Comparing band gaps among crystals that contain lead

Using VASP with LAK, the band gaps were calculated for 14 crystals that contain lead, and the results are gathered in the table. The geometries were taken from an earlier relaxation carried out with rev-vdW-DF2. Unlike the other columns, the mean atomic mass comes from the formula alone rather than from the calculations.

<table>
<tr><th>crystal</th><th>mean atomic mass (u)</th><th>band gap (eV)</th></tr>
<tr><td>GePb4C3 (P6_3mc)</td><td>117.2</td><td>0.00</td></tr>
<tr><td>PbCl2 (Cmce)</td><td>92.7</td><td>3.38</td></tr>
<tr><td>CdPbO2 (P4/nmm)</td><td>87.9</td><td>1.66</td></tr>
<tr><td>PbBr2 (Cmce)</td><td>122.3</td><td>3.06</td></tr>
<tr><td>MgPbO2 (P4mm)</td><td>65.9</td><td>2.04</td></tr>
<tr><td>Si3GePb2C4 (P3m1)</td><td>61.9</td><td>0.00</td></tr>
<tr><td>GePbO2 (P4mm)</td><td>78.0</td><td>1.42</td></tr>
<tr><td>PbI2 (Cmce)</td><td>153.7</td><td>2.78</td></tr>
<tr><td>SiSnPbC (R3m)</td><td>91.5</td><td>0.00</td></tr>
<tr><td>GePbI2Br2 (R-3m)</td><td>115.6</td><td>1.74</td></tr>
<tr><td>Pb3TeO6 (Cmcm)</td><td>84.5</td><td>1.24</td></tr>
<tr><td>PbSe (NiAs type)</td><td>143.1</td><td>0.46</td></tr>
<tr><td>GePb4C3 (P3m1)</td><td>117.2</td><td>0.00</td></tr>
<tr><td>Pb2SeS (P4/nmm)</td><td>131.4</td><td>0.97</td></tr>
</table>

Down the group, the band gap decreases step by step: PbCl2 3.38 eV, PbBr2 3.06 eV, PbI2 2.78 eV. For these crystals, the mean atomic mass and the band gap appear to vary independently of each other. Splitting the table helps here: the 4 crystals that contain carbon average 0.00 eV in band gap, the remaining ones 1.88 eV. The mean atomic mass of GePb4C3 (P6_3mc), 117.2 u, is close to that of GePbI2Br2, 115.6 u. Their band gap values, however, are clearly apart (0.00 eV for GePb4C3 (P6_3mc) and 1.74 eV for GePbI2Br2).